Scope: 11 crystals of space group Pmn2_1 that contain selenium. Quantities: transverse speed of sound, longitudinal speed of sound and minimum optical phonon frequency. All were calculated with PBEsol in VASP 6.6.1.

```
crystal,transverse speed of sound (km/s),longitudinal speed of sound (km/s),min. optical phonon at Γ (cm⁻¹)
FeSeS,4.279,6.964,164
OsSnSe,2.836,4.845,84
Al2SeS,2.278,4.284,63
Zn2TeSe,2.134,4.023,42
GaInSe2,1.953,3.300,41
Pb2SeS,1.930,3.423,27
Mg2TeSe,1.876,4.021,39
In2SeS,1.849,3.196,36
Cd2SeS,1.766,3.868,36
Cd2TeSe,1.591,3.374,26
LiBiTeSe,1.504,2.751,27
```

FeSeS has the highest minimum optical phonon frequency in the table, at 164 cm⁻¹. Cd2TeSe has the lowest, at 26 cm⁻¹. Sorting by minimum optical phonon frequency roughly sorts by transverse speed of sound too. A higher minimum optical phonon frequency mostly means a higher transverse speed of sound. In2SeS and Pb2SeS do not fit. With 36 cm⁻¹ against 27 cm⁻¹, In2SeS has the higher minimum optical phonon frequency. Its transverse speed of sound, 1.849 km/s, is nonetheless lower than that of Pb2SeS, 1.930 km/s.